### Change in volume per atom and substitution energy of molybdenum-doped crystals

Here are 8 molybdenum-doped crystals. The columns show change in volume per atom and substitution energy. These are calculated values. The method is LDA, and the program is VASP.

```
crystal    crystal structure                      defect  change in volume (%)  substitution energy (eV)
TiTaNbC3                P3m1  Mo-doped, cell of 24 atoms                 -0.70                       1.4
CrAl2Fe               P4/mmm  Mo-doped, cell of 32 atoms                  0.94                      -0.1
TiTaCo6               P4/mmm  Mo-doped, cell of 32 atoms                 -0.53                       0.6
Cr3Co3Ir2              P-6m2  Mo-doped, cell of 24 atoms                  2.21                       0.3
Ti3V2Si3            P6_3/mcm  Mo-doped, cell of 32 atoms                  0.80                       0.3
HfNbCN                   R3m  Mo-doped, cell of 28 atoms                 -0.89                       2.7
HfN                rock salt  Mo-doped, cell of 32 atoms                 -0.75                       3.0
HfTi2CN2               P-3m1  Mo-doped, cell of 24 atoms                  0.29                       2.2
```

Compare the substitution energy with the change in volume per atom. Crystals with a higher substitution energy mostly have a smaller change in volume per atom. This is a tendency, not a rule. Not every pair fits. Mo-doped Cr3Co3Ir2 has the higher substitution energy, 0.3 eV compared with -0.1 eV for Mo-doped CrAl2Fe. Its change in volume per atom, 2.21 %, is larger than the 0.94 % of Mo-doped CrAl2Fe. 3 of the crystals contain nitrogen. Their mean substitution energy is 2.6 eV. For the others it is 0.5 eV. Two conventions apply. The defects are neutral. Atoms are exchanged with the pure elements.